### Calculated mean nearest-neighbour distance and surface energy for films that contain scandium

This entry covers 9 films that contain scandium. Their mean nearest-neighbour distance and surface energy come from PET-OMat-S+D3(BJ) calculations run in UPET.

```
crystal         crystal structure    film  mean nearest-neighbour distance (Å)  surface energy (J/m²)
LiScS2(11-20)                R-3m   3.7 Å                                 2.39                   0.94
Sc3Al2N5(010)                Immm   4.4 Å                                 2.09                   1.51
Sc4AlN5(010)                 Immm   8.9 Å                                 2.15                   1.61
ScInN2(11-20)                P3m1   5.3 Å                                 2.06                   1.79
ScNbSi2(010)               Pmn2_1  13.9 Å                                 2.51                   2.17
Y2Sc2InN5(100)               C2/m   4.7 Å                                 2.11                   3.00
Sc2AlN3(001)                 Immm   9.2 Å                                 2.05                   3.05
Sc3In2N5(100)                C2/m  18.6 Å                                 2.17                   3.14
Sc2InN3(10-10)              P-3m1   8.4 Å                                 2.10                   3.19
```

No clear link between the surface energy and the mean nearest-neighbour distance shows up in these results. The largest mean nearest-neighbour distance belongs to ScNbSi2(010), and the smallest to Sc2AlN3(001).